# Calculated band gaps of crystals that contain scandium

Calculations with LDA in GPAW 26.7.0 provided the band gaps for the 10 crystals that contain scandium in the following table. The crystal structures were relaxed with PBE before these calculations. No calculation is needed for the mean atomic mass, which is determined by the formula.

| crystal | structure | band gap (eV) | mean atomic mass (u) |
|---|---|---|---|
| ScMn6Sn6 | P6/mmm | 0.00 | 84 |
| Sc2GeSe3S | Imm2 | 0.40 | 62 |
| ScIn3O6 | R3 | 1.90 | 49 |
| Sc2Pt3Si2 | Pbam | 0.00 | 104 |
| ScNbO4 | Cmmm | 2.01 | 34 |
| ScAg2 | I4/mmm | 0.00 | 87 |
| La2LuScO6 | P3m1 | 3.42 | 59 |
| ScVGe2 | Pmn2_1 | 0.00 | 60 |
| YScAlN3 | I4mm | 0.35 | 34 |
| Sc2ZrPbO6 | Pmn2_1 | 2.96 | 48 |

A mean band gap of 2.57 eV holds for the 4 crystals that contain oxygen, against 0.12 eV for all others. On the whole, the mean atomic mass runs against the band gap, with a larger band gap usually accompanied by a lower mean atomic mass. For La2LuScO6 and YScAlN3, the tendency is reversed. Although La2LuScO6 has the larger band gap (3.42 eV against 0.35 eV), its mean atomic mass of 59 u is higher than that of YScAlN3, 34 u. Measured band gaps are usually larger than those obtained with LDA.